Calculations with PBEsol, carried out in Quantum ESPRESSO, give the volume per atom, heat capacity at 300 K and Grüneisen parameter of the 7 crystals of space group P-43m that contain nitrogen listed below. As for the mean atomic mass, it follows from the formula rather than from the calculations.

| crystal | volume per atom (Å³) | isobaric heat capacity at 300 K (J/(K·mol of atoms)) | Grüneisen parameter at 300 K | mean atomic mass (u) |
|---|---|---|---|---|
| AlB3N4 | 6.97 | 11 | 0.95 | 14 |
| B4AsN3 | 7.68 | 13 | 1.15 | 20 |
| InB3N4 | 7.97 | 14 | 1.37 | 25 |
| Al3BN4 | 9.23 | 14 | 0.92 | 18 |
| B4As3N | 11.44 | 16 | 0.97 | 35 |
| Al4As3N | 18.87 | 21 | 0.59 | 43 |
| Ga4SbN3 | 14.98 | 21 | 1.01 | 55 |

In most cases, a crystal with a higher heat capacity at 300 K also has a larger volume per atom.